## Elastic constant C11, Young's modulus and elastic constant C44 across crystals that contain vanadium

We calculate the elastic constant C11, Young's modulus and elastic constant C44 of 9 crystals that contain vanadium with SevenNet-l3i5, running SevenNet, and collect the results in this table.

```
crystal	structure	C11 (GPa)	Young's modulus (GPa)	C44 (GPa)
VRuSi	half-Heusler	266.21	128	46
V6FeAu	Pm-3	234.22	139	56
VMnB2O6	R-3	250.72	147	48
V6FePd	Pm-3	259.34	152	60
TiVSiC	R3m	266.56	182	71
TiVPb2O6	P4/mmm	227.75	182	78
Ta2NbVC4	P-6m2	371.27	280	73
Hf3V3Al6C10	P-3m1	359.56	304	132
ZrVC2	P4/mmm	450.94	380	120
```

A higher Young's modulus generally goes with a higher elastic constant C11 in this table. TiVPb2O6 breaks the pattern relative to VRuSi. Its Young's modulus is higher (182 GPa against 128 GPa), while its elastic constant C11 is lower (227.75 GPa against 266.21 GPa). For the 4 crystals that contain carbon, the elastic constant C11 averages 362.08 GPa, compared with 247.65 GPa for the rest. TiVPb2O6 shows the lowest elastic constant C11 (227.75 GPa), while ZrVC2 shows the highest (450.94 GPa). These calculations do not show whether all of these crystals can be made, and some exist only on paper.